Below, the elastic constant C12, Young's modulus and elastic constant C44 are listed for 11 crystals that contain nitrogen. These values were obtained from calculations with PBEsol in GPAW.

\begin{tabular}{lrrrr}
\hline
crystal & structure & C12 (GPa) & Young's modulus (GPa) & C44 (GPa) \\
\hline
TaN & NiAs type & 293 & 540.0 & 295 \\
WN & WC type & 205 & 481.6 & 131 \\
TaWN & P3m1 & 191 & 277.6 & 111 \\
Co4N & Pm-3m & 157 & 306.9 & 92 \\
ZrHf3N4 & P-6m2 & 152 & 435.1 & 142 \\
Hf3N4 & I-43d & 125 & 61.9 & 46 \\
ZnSiN2 & R3m & 124 & 238.9 & 77 \\
ZrCdN2 & R-3m & 120 & 174.2 & 25 \\
Y2ScInN4 & P4mm & 75 & 266.4 & 99 \\
Al3As2N & I-4m2 & 56 & 119.5 & 53 \\
Co2NCl & P-4m2 & 46 & 86.9 & 13 \\
\hline
\end{tabular}

A tendency can be seen for the Young's modulus to be higher where the elastic constant C12 is higher. An exception is seen with Hf3N4 and Y2ScInN4: Hf3N4 has the higher elastic constant C12 (125 GPa against 75 GPa), yet its Young's modulus (61.9 GPa) is lower than that of Y2ScInN4 (266.4 GPa).

TaWN and ZrHf3N4 also depart from the tendency. Of the two, the higher elastic constant C12 belongs to TaWN (191 GPa versus 152 GPa), whereas the Young's modulus of TaWN, 277.6 GPa, is lower than the 435.1 GPa of ZrHf3N4. The elastic constant C12 ranges from 46 GPa for Co2NCl to 293 GPa for TaN.